Calculated basal-plane product of resistivity and mean free path and density of states near the Fermi level for crystals that contain rhodium

The table lists the basal-plane product of resistivity and mean free path and density of states near the Fermi level of 10 crystals that contain rhodium, calculated with PBEsol in Quantum ESPRESSO 7.5.

| crystal | structure | basal-plane product of resistivity and mean free path (×10⁻¹⁶ Ω m²) | DOS within 0.2 eV of the Fermi level (states/eV per atom) |
|---|---|---|---|
| NbNi2Rh | P4/mmm | 31.575 | 0.50 |
| RhTe | NiAs type | 11.415 | 0.62 |
| RhO2 | rutile | 10.748 | 0.61 |
| Al2RhRu | P4/mmm | 10.663 | 0.41 |
| NbCo2Rh | P4/mmm | 9.403 | 0.83 |
| Al3NiRh2 | P-3m1 | 9.283 | 0.63 |
| Al3CoRh | P3m1 | 7.990 | 0.69 |
| PtRh3 | P-6m2 | 4.445 | 1.78 |
| Pt2RhIr | P3m1 | 4.412 | 1.44 |
| PtRh | I4_1/amd | 3.630 | 1.68 |

Crystals with a higher density of states near the Fermi level mostly have a smaller basal-plane product of resistivity and mean free path. RhTe breaks the pattern relative to Al2RhRu. Its density of states near the Fermi level is higher (0.62 states/eV per atom against 0.41 states/eV per atom), and still its basal-plane product of resistivity and mean free path is larger (11.415 ×10⁻¹⁶ Ω m² against 10.663 ×10⁻¹⁶ Ω m²). Averaged over the 3 crystals that contain platinum, the density of states near the Fermi level is 1.63 states/eV per atom. The remaining crystals average 0.61 states/eV per atom. The density of states near the Fermi level ranges from 0.41 states/eV per atom for Al2RhRu to 1.78 states/eV per atom for PtRh3.